The table below gives Poisson's ratio and density for 11 crystals of space group Pm, all calculated with MACE-MPA-0+D3(BJ) using MACE.

```
crystal	Poisson's ratio	density (g/cm³)
ZnCd4HgS6	0.3828	5.161
Zn4Te3Se	0.3283	5.550
Bi4Se3SCl4	0.3257	6.274
ZnIn6SiN8	0.3186	6.347
Th2Se3S3	0.3117	6.268
ZnCdBi4O12	0.3080	7.873
Sb2Te2Se	0.2842	6.445
In4Se3S	0.2627	5.138
PtSn3Se3S5	0.2580	5.836
ZnAl6SiN8	0.2579	3.648
ZnGa6SiN8	0.2525	5.796
```

Knowing the Poisson's ratio of a crystal here tells you little about its density. Down the group there is no simple trend in Poisson's ratio: ZnAl6SiN8 0.2579, ZnGa6SiN8 0.2525, ZnIn6SiN8 0.3186.

Whether these crystals can all be made is outside what the calculations show, and a few of them exist only on paper.